Change in volume per atom and substitution energy of gold-doped crystals that contain tin

Below are change in volume per atom and substitution energy for 7 gold-doped crystals that contain tin. These are calculated values, obtained with MACE-MPA-0 in MACE.

<table>
<tr><th>crystal</th><th>crystal structure</th><th>defect</th><th>change in volume (%)</th><th>substitution energy (eV)</th></tr>
<tr><td>MgCdSiSnO6</td><td>R3</td><td>Au-doped, cell of 40 atoms</td><td>3.5</td><td>7.2</td></tr>
<tr><td>CuSn</td><td>NiAs type</td><td>Au-doped, cell of 32 atoms</td><td>1.6</td><td>−0.3</td></tr>
<tr><td>Ni9Sn2Sb</td><td>P4/mmm</td><td>Au-doped, cell of 48 atoms</td><td>1.4</td><td>0.8</td></tr>
<tr><td>LiPd2Sn</td><td>Heusler</td><td>Au-doped, cell of 32 atoms</td><td>0.9</td><td>0.6</td></tr>
<tr><td>AgPd2Sn</td><td>P4/mmm</td><td>Au-doped, cell of 32 atoms</td><td>0.6</td><td>0.6</td></tr>
<tr><td>Mg2SnS4</td><td>Pnma</td><td>Au-doped, cell of 28 atoms</td><td>0.4</td><td>3.7</td></tr>
<tr><td>ZnCuAgSnTe4</td><td>I-4</td><td>Au-doped, cell of 40 atoms</td><td>0.1</td><td>0.8</td></tr>
</table>

Au-doped MgCdSiSnO6 has the highest substitution energy in the table, at 7.2 eV. Au-doped CuSn has the lowest, at −0.3 eV. No clear link between the substitution energy and the change in volume per atom is seen here. Each defect is neutral. Its energy assumes that atoms are exchanged with the pure elements.